In this section we compare 12 crystals that contain iron. With PBE in the unnamed code, we calculate their density and volume per atom, which the table lists. Unlike the other columns, the mean atomic mass is not a calculated result but follows from the formula.

| crystal | structure | mean atomic mass (u) | density (g/cm³) | volume per atom (Å³) |
|---|---|---|---|---|
| FePt4 | P6_3/mmc | 167 | 18.44 | 15.1 |
| Fe2Ir | antifluorite | 101 | 11.76 | 14.3 |
| Fe2Co3 | P6_3/mmc | 58 | 8.86 | 10.8 |
| FeGe | CsCl type | 64 | 8.81 | 12.1 |
| FeNi3 | Cu3Au type | 58 | 8.65 | 11.1 |
| NbFe3Sn | Pm-3m | 76 | 6.23 | 20.2 |
| Al4FeCo3 | Im-3m | 43 | 6.08 | 11.6 |
| Al3FeCo2 | P-3m1 | 42 | 6.05 | 11.6 |
| Al3FeCo2 | P4/mmm | 42 | 6.04 | 11.7 |
| Y2Fe | P6/mmm | 78 | 5.58 | 23.2 |
| FeO | C2/c | 36 | 5.53 | 10.8 |
| FeO | C2/m | 36 | 5.46 | 10.9 |

The density and the mean atomic mass mostly rise together: a higher density usually comes with a higher mean atomic mass. Compared with Y2Fe, Fe2Co3 goes against the trend. It has a higher density, 8.86 g/cm³ instead of 5.58 g/cm³, and still its mean atomic mass of 58 u is lower than the 78 u of Y2Fe. Although its atoms are heavier, Y2Fe is less dense than Fe2Co3 because each atom occupies more space (23.2 Å³ compared with 10.8 Å³). Density equals mean atomic mass over volume per atom, so this difference decides the result.

The densities may be slightly too low, since PBE usually gives volumes a little larger than measured.